## Computed basal-plane lattice thermal conductivity at 300 K, density of states near the Fermi level and minimum optical phonon frequency of crystals of three elements

For 6 crystals of three elements, the basal-plane lattice thermal conductivity at 300 K, density of states near the Fermi level and minimum optical phonon frequency were calculated with r2SCAN, using the unnamed code, and are given in the following table. The mean atomic mass is determined by the formula alone and requires no calculation.

```
crystal           basal-plane lattice thermal conductivity at 300 K (W/(m K))  DOS within 0.2 eV of the Fermi level (states/eV per atom)  mean atomic mass (u)  min. optical phonon at Γ (cm⁻¹)
Cu3SbSe4 (I-42m)                                                            5                                                        0.3                    79                            60.38
GaIn2Bi3 (I-4m2)                                                            6                                                        0.1                   154                            26.32
Cu3SbTe4 (I-42m)                                                            6                                                        0.3                   103                            53.36
Ga3BiP2 (P3m1)                                                             12                                                        0.1                    80                            39.07
In5Sb4As (R3m)                                                             12                                                        0.0                   114                            26.54
GaB2Sb3 (P3m1)                                                             52                                                        0.1                    76                            54.03
```

The basal-plane lattice thermal conductivity at 300 K ranges from 5 W/(m K) for Cu3SbSe4 to 52 W/(m K) for GaB2Sb3. Crystals with a higher density of states near the Fermi level tend to have a lower basal-plane lattice thermal conductivity at 300 K. The tendency does not hold for GaB2Sb3 and In5Sb4As. With a density of states near the Fermi level of 0.1 states/eV per atom, GaB2Sb3 exceeds In5Sb4As (0.0 states/eV per atom), but the basal-plane lattice thermal conductivity at 300 K of GaB2Sb3, 52 W/(m K), is higher than that of In5Sb4As, 12 W/(m K). Of the crystals listed, 3 contain gallium. Their mean basal-plane lattice thermal conductivity at 300 K is 23 W/(m K), while that of the others is 8 W/(m K).